Computed defect formation energy and density of states near the Fermi level for a set of point defects in crystals that contain carbon

This table contains calculated defect formation energy and density of states near the Fermi level for 10 point defects in crystals that contain carbon. Method: LDA. Code: CP2K.

| crystal | crystal structure | defect | defect formation energy (eV) | DOS within 0.4 eV of the Fermi level (states/eV per atom) |
|---|---|---|---|---|
| Mo2BC | R-3m | B vacancy, cell of 27 atoms | 0.0 | 0.495 |
| MoSiC2 | P6_3mc | C interstitial, cell of 33 atoms | 2.4 | 0.401 |
| Si2C | P3m1 | C vacancy (site 2 of 2), cell of 23 atoms | 3.4 | 0.295 |
| Ti2CN | R-3m | C-on-N antisite, +1.5% biaxial strain in the (0001) plane, cell of 28 atoms | 2.6 | 0.293 |
| Ti5CN4 | C2/m | Ti vacancy (next to 6 N), cell of 29 atoms | 4.4 | 0.288 |
| Ge2Sn3C | P3m1 | Ge interstitial, cell of 25 atoms | 1.8 | 0.241 |
| Ge3C | P3m1 | C vacancy, cell of 35 atoms | -0.7 | 0.171 |
| Si5Ge2SnC4 | Cm | Si vacancy (site 2 of 5), cell of 23 atoms | -0.2 | 0.151 |
| Si2Ge5C | P3m1 | Ge-on-C antisite, −0.5% biaxial strain in the (0001) plane, cell of 32 atoms | -2.5 | 0.091 |
| Si4Ge3C | P-43m | Ge-on-C antisite, cell of 32 atoms | -1.8 | 0.059 |

The table shows a broad positive relation between density of states near the Fermi level and defect formation energy: a higher density of states near the Fermi level usually accompanies a higher defect formation energy. A deviation: the B vacancy in Mo2BC has density of states near the Fermi level 0.495 states/eV per atom and defect formation energy 0.0 eV, while the Ti vacancy in Ti5CN4 has density of states near the Fermi level 0.288 states/eV per atom and defect formation energy 4.4 eV. Although the density of states near the Fermi level of the B vacancy in Mo2BC is higher, its defect formation energy is lower. Extremes of defect formation energy: maximum 4.4 eV (the Ti vacancy in Ti5CN4), minimum -2.5 eV (the Ge-on-C antisite in Si2Ge5C). For the 5 members that contain germanium, the mean defect formation energy is -0.7 eV. For all other members it is 2.6 eV. All defects are taken as neutral, and their energies are for atoms exchanged with the pure elements.